This log entry collects the energy above the bulk, band gap and work function of 12 sheets that contain sulfur, calculated at the LDA level in SIESTA.

| crystal | form | energy above the bulk (J/m²) | band gap (eV) | work function (eV) |
|---|---|---|---|---|
| NbMoS4 | 2 layers | 0.358 | 0.00 | 6.312 |
| VMoS4 | 2 layers | 0.370 | 0.00 | 6.253 |
| TiS2 | 2 layers | 0.409 | 0.00 | 5.943 |
| TiSnSe3S | 3 layers | 0.267 | 0.00 | 5.938 |
| Ta2PdS6 | 2 layers | 0.319 | 0.00 | 5.831 |
| TaNbPdS6 | single layer | 0.320 | 0.00 | 5.811 |
| TaSnS4 | 2 layers | 0.332 | 0.00 | 5.756 |
| VS2 | 2 layers | 0.395 | 0.00 | 5.742 |
| Nb2CS2 | 2 layers | 0.331 | 0.00 | 5.726 |
| NbS2 | 2 layers | 0.347 | 0.00 | 5.479 |
| TaPtSeS3 | 2 layers | 0.359 | 0.00 | 5.093 |
| ReMoS4 | 3 layers | 0.344 | 0.00 | 4.713 |

TiS2 has the highest energy above the bulk of the set, 0.409 J/m², while the lowest energy above the bulk is that of TiSnSe3S, 0.267 J/m². Plotted against each other, work function and energy above the bulk scatter without a clear trend in this set. Similar work function does not mean similar energy above the bulk here. TiS2 (5.943 eV) and TiSnSe3S (5.938 eV) reach 0.409 J/m² and 0.267 J/m² respectively.